The table below lists the volume per atom, density and formation energy of 17 crystals that contain selenium, calculated with SevenNet-l3i5 in SevenNet. The mean atomic mass in the table is not a calculated result but follows directly from the chemical formula.

```
crystal       structure  volume per atom (Å³)  mean atomic mass (u)  density (g/cm³)  formation energy (eV/atom)
Ge5Te3SeS            Cm                  26.1                 85.70              5.4                       -0.14
Ta2NbPSe10         Pmm2                  26.5                 91.11              5.7                       -0.28
Cd4Fe2Te3Se3         Pm                  30.2                 98.42              5.4                       -0.30
ZnCu2GeTeSe3         P1                  23.8                 78.70              5.5                       -0.32
GaCuSe2            P3m1                  22.9                 72.80              5.3                       -0.42
Sn4Se3S            Imma                  27.1                 92.98              5.7                       -0.42
Cd6TeSe2S3       P4/mmm                  23.3                 88.02              6.3                       -0.43
GaW4Se8           F-43m                  20.9                110.53              8.8                       -0.44
VSn3Se2S6            C2                  24.3                 63.11              4.3                       -0.44
Pb4Te2SeS          Pmm2                  31.9                149.38              7.8                       -0.47
AlGa2InSe6           Cm                  26.7                 75.51              4.7                       -0.56
Bi2SeCl2O         P-4m2                  23.6                 97.31              6.9                       -0.60
Zn3Se2S            Imm2                  22.5                 64.36              4.8                       -0.75
Zn2SeS           P6_3mc                  21.9                 60.45              4.6                       -0.75
Na2AlBSe4           I-4                  24.0                 49.96              3.5                       -0.78
BaTiSe3            Amm2                  26.6                 84.42              5.3                       -1.46
Ca2TeSeO6            Pm                  15.0                 38.27              4.2                       -1.87
```

The crystals GaW4Se8 and Na2AlBSe4 mark the two ends of the range in density, with 8.8 g/cm³ and 3.5 g/cm³, respectively. The data suggest that density and mean atomic mass are linked, in the sense that a higher mean atomic mass is mostly found together with a higher density. The trend does not hold for all pairs. The density of Cd6TeSe2S3 is higher than that of Cd4Fe2Te3Se3 (6.3 g/cm³ against 5.4 g/cm³), but its mean atomic mass is lower (88.02 u against 98.42 u). Cd4Fe2Te3Se3 is less dense than Cd6TeSe2S3 even though its atoms are heavier. The reason is that they take up more room, with a volume per atom of 30.2 Å³ against 23.3 Å³.